Calculated change in volume per atom and distance to the site's neighbours of aluminium-doped crystals

All values in the table were calculated with PBE in VASP 6.6.1 and give the change in volume per atom and distance to the site's neighbours of 9 aluminium-doped crystals.

| crystal | crystal structure | defect | change in volume (%) | mean distance to neighbours (Å) |
|---|---|---|---|---|
| Zn3Cd3Se2S4 | P3m1 | Al-doped, cell of 36 atoms | 1.2 | 2.3418 |
| CaSi2 | CdI2 type | Al-doped, cell of 27 atoms | 1.0 | 2.4501 |
| Cr3Si | Pm-3n | Al-doped, cell of 32 atoms | 0.7 | 2.5527 |
| LaSi2 | I4_1/amd | Al-doped, cell of 30 atoms | 0.5 | 2.4424 |
| Ge | P6_3/mmc | Al-doped, cell of 32 atoms | 0.1 | 2.4803 |
| MgZnO2 | Ama2 | Al-doped, cell of 32 atoms | -0.1 | 1.8153 |
| HfSnO4 | Cmmm | Al-doped, +1.6% biaxial strain in the (100) plane, cell of 24 atoms | -1.3 | 2.0198 |
| ScN | rock salt | Al-doped, cell of 32 atoms | -1.4 | 2.1892 |
| SnPb5Se6 | P2/m | Al-doped, cell of 24 atoms | -2.8 | 2.6882 |

In the table, the largest distance to the site's neighbours belongs to Al-doped SnPb5Se6 (2.6882 Å) and the smallest distance to the site's neighbours to Al-doped MgZnO2 (1.8153 Å). Across the table, the change in volume per atom gives no clear indication of the distance to the site's neighbours.